For 8 crystals that contain silicon we calculated the bulk modulus, Debye temperature and Poisson's ratio with PET-OMat-S, running UPET 0.3.1, and the results are summarised below.

| crystal | bulk modulus (GPa) | elastic Debye temperature (K) | Poisson's ratio |
|---|---|---|---|
| Si3Ge2Sn2PbC4 (P1) | 88.2 | 328 | 0.3142 |
| CoNi2RuSi8 (P2/m) | 159.7 | 394 | 0.3848 |
| Nb2CoNi2Si4 (P3m1) | 154.9 | 400 | 0.3516 |
| Ni3IrSi4 (Pm) | 175.7 | 439 | 0.3155 |
| SiSn3 (P-4m2) | 41.2 | 237 | 0.2412 |
| Mn4Co2SiSn (P-4m2) | 194.1 | 465 | 0.3087 |
| Ti6CrSiC4 (P-6m2) | 200.0 | 687 | 0.2719 |
| NbSi3C4 (Cmmm) | 222.1 | 764 | 0.2746 |

The highest Debye temperature belongs to NbSi3C4 (764 K), the lowest Debye temperature to SiSn3 (237 K). The Debye temperature generally follows the bulk modulus: where one is higher, the other is usually higher.

One exception is CoNi2RuSi8, whose bulk modulus of 159.7 GPa is higher than the 154.9 GPa of Nb2CoNi2Si4, whilst its Debye temperature, 394 K, is lower than 400 K. Averaged over the 3 crystals that contain carbon, the Debye temperature is 593 K. For the others it is 387 K.